Computed values of density of states near the Fermi level and substitution energy for point defects in crystals that contain copper

The following values of density of states near the Fermi level and substitution energy were computed for 16 point defects in crystals that contain copper. All calculations were performed with PBEsol in the unnamed code.

| crystal | crystal structure | defect | DOS within 0.4 eV of the Fermi level (states/eV per atom) | substitution energy (eV) |
|---|---|---|---|---|
| La2CuO4 | I4/mmm | P-doped, cell of 35 atoms | 0.09 | 6.28 |
| CuAsS | Pnma | Br-doped, cell of 24 atoms | 0.19 | 0.76 |
| GaCuSe2 | P3m1 | Al-doped, cell of 36 atoms | 0.21 | −0.49 |
| Sr2Cu3O5 | Cmmm | Li-doped, cell of 40 atoms | 0.25 | −1.98 |
| Al2CuRu | P4/mmm | Si-doped, cell of 32 atoms | 0.30 | 0.17 |
| CaCu2O3 | Pmmn | Bi-doped, cell of 48 atoms | 0.31 | 4.12 |
| Cu4Pd | C2/m | Au-doped, cell of 30 atoms | 0.32 | 0.23 |
| MgCu2O3 | Pmmn | As-doped, cell of 48 atoms | 0.36 | 5.23 |
| ZnCuS2 | P3m1 | Sb-doped, +2% biaxial strain in the (0001) plane, cell of 36 atoms | 0.38 | −0.56 |
| CuRh2Si | Heusler | Zn-doped, cell of 32 atoms | 0.39 | −0.70 |
| CoCuSn4 | P4/mmm | Ni-doped, cell of 24 atoms | 0.45 | −0.71 |
| Al3NiCuPt | R3m | Au-doped, cell of 24 atoms | 0.46 | −0.12 |
| TiAlCu2 | Heusler | Ta-doped, cell of 32 atoms | 0.47 | 1.09 |
| Al4CuRu | I422 | Ni-doped, cell of 24 atoms | 0.50 | −0.80 |
| Cu3Pt | Cu3Au type | Fe-doped, cell of 32 atoms | 0.50 | 1.30 |
| AlCu3Pt4 | I4/mmm | Co-doped, cell of 32 atoms | 0.54 | 1.21 |

At one end of the range lies Co-doped AlCu3Pt4, whose density of states near the Fermi level of 0.54 states/eV per atom is the highest in the table. At the other end lies P-doped La2CuO4, with 0.09 states/eV per atom. The density of states near the Fermi level and the substitution energy appear to vary independently of each other in this set. Averaged over the 3 crystals that contain platinum, the density of states near the Fermi level comes to 0.50 states/eV per atom, against 0.32 states/eV per atom for the crystals that do not. The defect energies are for neutral defects, with atoms exchanged with the pure elements.